### Calculated minimum direct gap, mean nearest-neighbour distance, ionisation energy and surface energy for films with (0001) faces

We ran PBEsol calculations in Quantum ESPRESSO for 14 films with (0001) faces. The table shows the resulting minimum direct gap, mean nearest-neighbour distance, ionisation energy and surface energy.

| crystal | crystal structure | film | minimum direct gap (eV) | mean nearest-neighbour distance (Å) | ionisation energy (eV) | surface energy (J/m²) |
|---|---|---|---|---|---|---|
| SiO2(0001) | P3_221 | 10.9 Å | 3.822 | 1.598 | 8.375 | 2.379 |
| Sc2O3(0001) | R-3c | 4.7 Å | 2.966 | 1.942 | 3.970 | 1.569 |
| MgTiO3(0001) | R-3 | 13.9 Å | 3.578 | 1.892 | 5.944 | 1.103 |
| TlMo3Te3(0001) | P6_3/m | 9.1 Å | 0.175 | 2.762 | 4.536 | 0.913 |
| GeO2(0001) | P3_121 | 9.5 Å | 3.607 | 1.744 | 8.245 | 0.633 |
| TiZnO3(0001) | R-3 | 13.8 Å | 3.194 | 1.891 | 6.442 | 0.623 |
| Sr3AlN3(0001) | P6_3/m | 10.7 Å | 0.598 | 2.149 | 3.408 | 0.582 |
| Cu3AuO2(0001) | R-3m | 5.8 Å | 0.603 | 1.900 | 5.569 | 0.456 |
| ZnSnO3(0001) | R-3 | 18.7 Å | 1.739 | 2.003 | 6.941 | 0.452 |
| Bi2O3(0001) | R-3c | 9.2 Å | 1.992 | 2.198 | 4.003 | 0.368 |
| Te(0001) | P3_121 | 11.9 Å | 0.519 | 3.047 | 5.221 | 0.324 |
| Ti3Zn2O8(0001) | R-3m | 9.4 Å | 2.546 | 1.926 | 6.815 | 0.285 |
| Na3Bi(0001) | P6_3/mmc | 4.8 Å | 0.178 | 3.101 | 2.781 | 0.279 |
| In2S3(0001) | R-3c | 8.8 Å | 1.807 | 2.572 | 6.838 | 0.103 |

SiO2(0001) has the largest minimum direct gap here (3.822 eV). TlMo3Te3(0001) has the smallest (0.175 eV). In this table, the mean nearest-neighbour distance tends to drop as the minimum direct gap rises. An example against the trend: Bi2O3(0001) has a minimum direct gap of 1.992 eV, Cu3AuO2(0001) one of 0.603 eV. The mean nearest-neighbour distance of Bi2O3(0001) is 2.198 Å, which is larger than 1.900 Å for Cu3AuO2(0001). Likewise, In2S3(0001) and Sr3AlN3(0001) do not follow the tendency. The minimum direct gap is larger for In2S3(0001) (1.807 eV) than for Sr3AlN3(0001) (0.598 eV). The mean nearest-neighbour distance of In2S3(0001) is nonetheless larger (2.572 Å vs. 2.149 Å). The mean minimum direct gap is 2.672 eV for the 9 crystals that contain oxygen. It is 0.655 eV for all other entries.